This brief covers 21 films that contain nickel. Their work function and density of states near the Fermi level, as listed in the table, were calculated with PBEsol in CP2K 2026.2. The structures used here are those obtained from an earlier relaxation with PBE.

| crystal | crystal structure | film | work function (eV) | DOS within 0.2 eV of the Fermi level (states/eV per atom) |
|---|---|---|---|---|
| BaNiS2(100) | P4/nmm | 8.8 Å | 4.029 | 0.738 |
| In4NiAg(100) | I422 | 13.6 Å | 4.053 | 0.488 |
| Mn2ZnNi(110) | P4/mmm | 4.1 Å | 4.143 | 0.627 |
| CoNiSi2(010) | Pmc2_1 | 11.6 Å | 4.194 | 0.504 |
| Ni2B(100) | I4/mcm | 7.5 Å | 4.247 | 0.701 |
| TiZnNiCu(110) | P4mm | 6.5 Å | 4.387 | 0.754 |
| TiNiSi2(100) | Pmn2_1 | 7.6 Å | 4.463 | 0.471 |
| NiPdRuSi6(100) | I4mm | 3.9 Å | 4.498 | 0.524 |
| Al3Ni2(10-10) | P-3m1 | 10.5 Å | 4.534 | 0.424 |
| HfCoNiSi2(100) | I-4m2 | 7.5 Å | 4.583 | 0.775 |
| TaNi3(001) | Pmmn | 9.1 Å | 4.605 | 0.628 |
| NiSi2(111) | fluorite | 6.3 Å | 4.648 | 0.438 |
| Ni3Si2Ge(001) | – | 8 Å, Ge at the surface | 4.653 | 0.379 |
| NiPtSiGe(010) | P2_1/m | 7.2 Å | 4.673 | 0.548 |
| NiPtSi2(100) | Pmn2_1 | 5.2 Å | 4.726 | 0.468 |
| Ni2SiGe(100) | Pmn2_1 | 6.8 Å | 4.738 | 0.453 |
| GaNi2As(100) | Pmn2_1 | 6.9 Å | 4.744 | 0.547 |
| CoNiSiGe(100) | P2_1 | 9.2 Å | 4.800 | 0.630 |
| Ni2RuSi6(100) | I4/mmm | 7.8 Å | 4.870 | 0.430 |
| AlNi(110) | CsCl type | 6.1 Å | 4.942 | 0.554 |
| NiCu3Pt(001) | – | 13 Å, Pt at the surface | 5.489 | 0.921 |

Among the crystals listed, NiCu3Pt(001) has the highest density of states near the Fermi level (0.921 states/eV per atom) and Ni3Si2Ge(001) the lowest (0.379 states/eV per atom). For these crystals, density of states near the Fermi level and work function vary largely independently of one another.